Crystals of space group P-3m1, calculated density and volume per atom

The table lists density and volume per atom for 9 crystals of space group P-3m1, calculated with optB86b-vdW in VASP 6.6.1. Unlike the other columns, the mean atomic mass is taken from the formula.

<table>
<tr><th>crystal</th><th>mean atomic mass (u)</th><th>density (g/cm³)</th><th>volume per atom (Å³)</th></tr>
<tr><td>AlBN2</td><td>16.45</td><td>2.54</td><td>10.74</td></tr>
<tr><td>AlBP2</td><td>24.93</td><td>2.97</td><td>13.93</td></tr>
<tr><td>SrTi2Si2</td><td>47.90</td><td>3.38</td><td>23.52</td></tr>
<tr><td>Al5Cu</td><td>33.08</td><td>3.53</td><td>15.56</td></tr>
<tr><td>AlBAs2</td><td>46.91</td><td>4.82</td><td>16.16</td></tr>
<tr><td>Sb2Se3</td><td>96.09</td><td>5.75</td><td>27.76</td></tr>
<tr><td>Zr3C2N</td><td>51.95</td><td>6.82</td><td>12.66</td></tr>
<tr><td>CoCuSn2</td><td>89.97</td><td>8.45</td><td>17.69</td></tr>
<tr><td>Re2TeSe3</td><td>122.82</td><td>9.61</td><td>21.23</td></tr>
</table>

At 27.76 Å³, the volume per atom of Sb2Se3 is the largest volume per atom in the table. At 10.74 Å³, that of AlBN2 is the smallest volume per atom. On the whole, the mean atomic mass is higher where the volume per atom is larger.

Compared with CoCuSn2, SrTi2Si2 has the larger volume per atom (23.52 Å³ against 17.69 Å³), yet its mean atomic mass of 47.90 u is lower than the 89.97 u of CoCuSn2. The tendency fails for Al5Cu and Zr3C2N too: although the volume per atom of Al5Cu (15.56 Å³) is larger than that of Zr3C2N (12.66 Å³), its mean atomic mass (33.08 u) is lower than that of Zr3C2N (51.95 u). For the 4 crystals that contain aluminium, the volume per atom averages 14.10 Å³. The remaining crystals average 20.57 Å³.